## Crystals of space group P6_3mc that contain carbon, with calculated lattice parameter a, shear modulus, elastic constant C11 and formation energy

This entry gives lattice parameter a, shear modulus, elastic constant C11 and formation energy for 8 crystals of space group P6_3mc that contain carbon. The values come from PBEsol calculations in the unnamed code.

```
crystal   a (Å)  shear modulus (GPa)  C11 (GPa)  formation energy (eV/atom)
YInCO    3.5824                70.98      258.7                      -1.167
YGaCO    3.4545                94.37      298.7                      -1.389
YAlCO    3.4256               103.18      300.1                      -1.691
TiMoSiC  3.0633               121.76      324.6                      -0.626
TiAlMoC  3.0033               129.13      342.6                      -0.574
NbAlWC   3.0397               131.62      360.8                      -0.333
MoSiC2   3.0905               101.92      375.7                       0.279
WSiC2    3.0860               114.45      411.6                       0.295
```

Shear modulus and lattice parameter a tend to move in opposite directions. Where the shear modulus is higher, the lattice parameter a is mostly smaller. An example that breaks the trend is YAlCO, whose shear modulus of 103.18 GPa is higher than the 101.92 GPa of MoSiC2, but whose lattice parameter a of 3.4256 Å is larger than the 3.0905 Å of MoSiC2. Down one group: YAlCO 103.18 GPa, YGaCO 94.37 GPa, YInCO 70.98 GPa. The shear modulus falls at each step.